# Elastic constant C12 and band gap of crystals that contain aluminium

Listed: 6 crystals that contain aluminium, with their elastic constant C12 and band gap from PBEsol calculations in Quantum ESPRESSO.

| crystal | structure | C12 (GPa) | band gap (eV) |
|---|---|---|---|
| Ga3AlN4 | P-43m | 149.81 | 2.295 |
| TaAlC2 | R-3m | 133.98 | 0.000 |
| ZnAlCo | half-Heusler | 93.65 | 0.000 |
| Al2Cd | CdI2 type | 62.20 | 0.000 |
| Al2CoCu | P4/mmm | 51.41 | 0.000 |
| LaAl2 | cubic Laves | 34.21 | 0.000 |

The highest elastic constant C12 belongs to Ga3AlN4, at 149.81 GPa. The lowest belongs to LaAl2, at 34.21 GPa. Crystals with a higher elastic constant C12 mostly have a larger band gap as well. With PBEsol, calculated band gaps tend to fall below measured values.